For 14 crystals that contain arsenic, the following table gives the longitudinal speed of sound, estimated Vickers hardness and band gap. All values were calculated with r2SCAN, using the unnamed code.

```
crystal,structure,longitudinal speed of sound (km/s),estimated Vickers hardness (GPa),band gap (eV)
In4SbAsP2,Cm,4.279,4,0.000
In6SbAs5,P3m1,4.021,4,0.000
In6AsN5,P31m,5.233,7,0.000
GaIn2SbAs2,P3m1,4.118,4,0.000
Al3In3Sb2AsP3,Pmm2,4.966,5,0.170
GaInAs2,P3m1,4.456,5,0.174
Ga2SbAs,Pmc2_1,4.587,6,0.304
In4As3P,Pm,4.321,4,0.332
Ga4SbAsP2,Amm2,5.272,7,0.455
Al2Ga2SbAs2P,P2,5.451,7,0.835
Al3In3SbAs4P,Cm,4.884,5,1.118
Ga3AsP2,Imm2,5.835,8,1.748
AlGaAsP,I2_12_12_1,6.168,8,1.791
Al5AsN4,I-4,9.078,15,2.379
```

On the whole, the longitudinal speed of sound is higher where the estimated Vickers hardness is higher, though the tendency is not without exceptions. An exception is Ga2SbAs: its estimated Vickers hardness is higher than that of Al3In3Sb2AsP3 (6 GPa against 5 GPa), yet its longitudinal speed of sound is lower (4.587 km/s against 4.966 km/s). No crystal in the table exceeds Al5AsN4 in longitudinal speed of sound, which reaches 9.078 km/s there, and none falls below In6SbAs5, at 4.021 km/s. The 8 crystals that contain indium have a mean longitudinal speed of sound of 4.535 km/s, the others one of 6.065 km/s. These calculations cannot tell us whether every crystal listed can be made in practice, and several exist only on paper.